# Calculated values: transverse speed of sound, bulk modulus and Poisson's ratio of crystals of two elements

Listed here are the transverse speed of sound, bulk modulus and Poisson's ratio of 9 crystals of two elements. Each value was computed with SevenNet-l3i5 in SevenNet.

```
crystal   structure  transverse speed of sound (km/s)  bulk modulus (GPa)  Poisson's ratio
MoP2           C2/m                              3.22               170.6           0.3404
FeNi3    Cu3Au type                              3.14               196.5           0.3098
CrNi4          I4/m                              3.09               221.8           0.3331
CoCu3          Pmmm                              2.53               191.1           0.3637
Ni4Pd          C2/m                              2.50               190.5           0.3580
NiPd           Imma                              2.49               167.7           0.3317
FeGe2        P4/mmm                              1.74               127.5           0.4148
GdY5           Amm2                              1.66                39.2           0.3417
Th2Al        I4/mcm                              1.51                71.9           0.3619
```

At 221.8 GPa, the bulk modulus of CrNi4 is the highest here. The bulk modulus of GdY5, 39.2 GPa, is the lowest. The bulk modulus and the transverse speed of sound tend to go together. A higher bulk modulus usually comes with a higher transverse speed of sound. Not every pair fits. For CrNi4 the bulk modulus is 221.8 GPa, for MoP2 it is 170.6 GPa, so CrNi4 has the higher bulk modulus. Its transverse speed of sound, 3.09 km/s, is still lower than that of MoP2, 3.22 km/s. For bulk modulus, MoP2 and NiPd are close, at 170.6 GPa and 167.7 GPa. For transverse speed of sound they are far apart, at 3.22 km/s and 2.49 km/s. Averaged over the 4 crystals that contain nickel, the bulk modulus is 194.1 GPa. For the others it is 120.1 GPa.